**A comparison of band gap, ionisation energy and electron affinity among films that contain yttrium**

For 6 films that contain yttrium, the band gap, ionisation energy and electron affinity were calculated with PBEsol using SIESTA 5.4.2, and the results are collected in the following table. The crystal structures were not relaxed with the method used for the properties but, in a preceding step, with PBE.

```
crystal          crystal structure    film  band gap (eV)  ionisation energy (eV)  electron affinity (eV)
Lu2YN3(010)                   Immm   4.8 Å           0.39                     2.7                     2.3
YSc2N3(010)                   Immm   4.7 Å           0.43                     2.9                     2.5
Y2O3(0001)                    R-3c  10.1 Å           3.00                     3.5                     0.5
LaYSb2(11-20)                 R-3m   4.5 Å           0.63                     4.0                     3.4
YAl2InN4(11-20)               P3m1   5.1 Å           0.81                     4.1                     3.3
YTaO4(010)                    P2/c  11.1 Å           4.02                     7.4                     3.4
```

Among all entries, the highest ionisation energy is found for YTaO4(010) and the lowest ionisation energy for Lu2YN3(010), with values of 7.4 eV and 2.7 eV respectively. Sorting the crystals by ionisation energy reveals a general tendency for the band gap to be larger where the ionisation energy is higher. A counterexample is provided by LaYSb2(11-20), whose ionisation energy of 4.0 eV is higher than the 3.5 eV of Y2O3(0001), while its band gap of 0.63 eV is smaller than that of Y2O3(0001), which is 3.00 eV. Averaged over the 3 crystals that contain nitrogen, the ionisation energy is 3.2 eV, compared with 5.0 eV for the others.